## Crystals of space group Pmn2_1: band gap and lattice parameter b

Calculated band gap and lattice parameter b of 10 crystals of space group Pmn2_1 (LAK, VASP).

```
crystal  band gap (eV)  b (Å)
GaAlN2           3.697  5.485
AgBiF4           2.626  6.429
Al2SeS           2.287  5.747
GaAlP2           2.243  6.730
AlInP2           2.189  7.037
InAlN2           1.708  5.907
AlBP2            1.259  6.329
TiPtGe2          0.000  5.705
NiPdGe2          0.000  5.673
TiPtSi2          0.000  5.526
```

Across the table, band gap and lattice parameter b vary without a clear relation. Mean band gap: 2.231 eV for the 6 crystals that contain aluminium, 0.656 eV for the rest.